Calculations with WC in SIESTA were carried out for 13 crystals that contain magnesium. The resulting band gap and volume per atom are summarized in the table.

| crystal | band gap (eV) | volume per atom (Å³) |
|---|---|---|
| Mg5SeS4 (Cm) | 2.8 | 23.81 |
| MgSe (wurtzite) | 2.6 | 26.75 |
| MgZnO2 (R3m) | 1.7 | 11.96 |
| MgGa2Te4 (I-4) | 1.3 | 31.81 |
| MgZnTeSe (Pmm2) | 1.3 | 28.11 |
| MgHgS2 (P-4m2) | 1.3 | 24.43 |
| MgZn2CdO4 (I-42m) | 0.9 | 12.92 |
| Mg2ZrHfO6 (P4/mmm) | 0.8 | 13.43 |
| MgNi2O3 (P-3m1) | 0.4 | 9.16 |
| Mg4SiGe (P4/mmm) | 0.2 | 21.58 |
| BaCaY2Mg8 (P3m1) | 0.0 | 27.15 |
| Mg2Cu3Ag (R-3m) | 0.0 | 15.20 |
| MgGeSb2 (P3m1) | 0.0 | 32.38 |

When the crystals are compared by band gap, no consistent pattern in the volume per atom emerges. The volume per atom is largest for MgGeSb2 (32.38 Å³) and smallest for MgNi2O3 (9.16 Å³).